The table lists the density, minimum optical phonon frequency and volume per atom of 12 crystals of space group R-3c, calculated with SevenNet-l3i5 in SevenNet.

\begin{tabular}{lrrr}
\hline
crystal & density (g/cm³) & min. optical phonon at Γ (cm⁻¹) & volume per atom (Å³) \\
\hline
ZnHgF3 & 7.73 & -31.18 & 13.9 \\
Zn3AuSbO6 & 6.99 & -93.52 & 13.2 \\
Zr3O2 & 6.97 & 104.66 & 14.6 \\
In2O3 & 6.95 & 116.97 & 13.3 \\
Ga2O3 & 6.18 & 137.82 & 10.1 \\
YGaO3 & 6.02 & -129.62 & 11.4 \\
YTiO3 & 5.21 & -134.15 & 11.8 \\
Sr4ZrO6 & 4.99 & 67.06 & 16.3 \\
ScInSe3 & 4.95 & -53.41 & 26.6 \\
Al2O3 & 3.87 & 285.86 & 8.8 \\
Ca4ZrO6 & 3.69 & 84.41 & 14.2 \\
YAlS3 & 3.56 & -129.69 & 19.8 \\
\hline
\end{tabular}

There is no evident relation between volume per atom and density in these data. Dividing the mean atomic mass (u) by the volume per atom (Å³) and multiplying by 1.6605 yields the density in g/cm³. In the series Al2O3 3.87 g/cm³, Ga2O3 6.18 g/cm³, In2O3 6.95 g/cm³, one element moves down its group, and the density rises at each step. A negative frequency in the table denotes an imaginary mode, so the structure is not stable in this form.